### Table of band gap, volume per atom and density for crystals that contain magnesium

Calculations with r2SCAN+SOC in VASP 6.6.1 gave the band gap, volume per atom and density of 12 crystals that contain magnesium shown in the table. Unlike the other columns, mean atomic mass does not come from the calculations but from the formula.

| crystal | mean atomic mass (u) | band gap (eV) | volume per atom (Å³) | density (g/cm³) |
|---|---|---|---|---|
| MgO (wurtzite) | 20 | 4.23 | 11.736 | 2.85 |
| Mg2Si (antifluorite) | 26 | 0.43 | 21.115 | 2.01 |
| MgSc (CsCl type) | 35 | 0.00 | 23.288 | 2.47 |
| Sr3MgO4 (Pm-3m) | 44 | 2.69 | 15.734 | 4.63 |
| Mg2Sn (antifluorite) | 56 | 0.00 | 25.836 | 3.58 |
| MgSn (R-3m) | 72 | 0.00 | 23.950 | 4.96 |
| MgTe (wurtzite) | 76 | 2.89 | 33.761 | 3.74 |
| MgTe (zinc blende) | 76 | 2.84 | 33.733 | 3.74 |
| Mg2Pb (antifluorite) | 85 | 0.00 | 26.376 | 5.37 |
| MgHf (R-3m) | 101 | 0.00 | 21.753 | 7.74 |
| MgCd4Te3Se2 (I-4m2) | 101 | 1.00 | 31.958 | 5.27 |
| MgPb4Te3Se2 (I-4m2) | 139 | 0.55 | 39.937 | 5.80 |

Volume per atom ranges from 11.736 Å³ for MgO to 39.937 Å³ for MgPb4Te3Se2. In most cases, the larger the volume per atom, the higher the mean atomic mass. Mg2Sn and MgHf do not follow this tendency. The volume per atom of Mg2Sn is larger (25.836 Å³ vs. 21.753 Å³), yet its mean atomic mass is lower than that of MgHf (56 u vs. 101 u). The 4 crystals that contain tellurium have a mean volume per atom of 34.847 Å³. For the others, the mean is 21.224 Å³.